### Crystals of space group Cmmm that contain oxygen: calculated minimum direct gaps

For 14 crystals of space group Cmmm that contain oxygen, the minimum direct gaps were obtained from PBE calculations in CP2K 2026.2 and are collected in the following table. Prior to these calculations, all structures were relaxed at the PBEsol level. The values of the mean atomic mass follow from the formula of each crystal and are not computed quantities.

```
crystal     mean atomic mass (u)  minimum direct gap (eV)
Ba2SrHf3O9                 69.45                     3.98
Ba3Zr2HfO9                 61.13                     3.54
Ba2SrZr3O9                 52.00                     3.47
Si3SnO8                    27.58                     3.21
Zr2HfPb3O9                 75.10                     2.43
LaNbO4                     49.30                     2.40
Ba2SrTi3O9                 43.32                     1.95
Hf3TiO8                    59.28                     1.81
ZrGe3O8                    36.43                     1.76
ZrGeO4                     37.98                     1.34
Ge3SnO8                    38.72                     1.04
TiSnS2O2                   43.78                     0.49
SnC3O8                     23.56                     0.46
VGaO4                      30.78                     0.42
```

The smallest minimum direct gap is obtained for VGaO4, with 0.42 eV, and the largest for Ba2SrHf3O9, with 3.98 eV. Crystals with a larger minimum direct gap tend to have a higher mean atomic mass as well. Contrary to this tendency, Si3SnO8 has a larger minimum direct gap than TiSnS2O2 (3.21 eV against 0.49 eV), while its mean atomic mass is lower (27.58 u against 43.78 u). For Ba2SrTi3O9 1.95 eV, Ba2SrZr3O9 3.47 eV, Ba2SrHf3O9 3.98 eV, where one element is replaced by the next heavier member of its group, the minimum direct gap becomes larger at each step.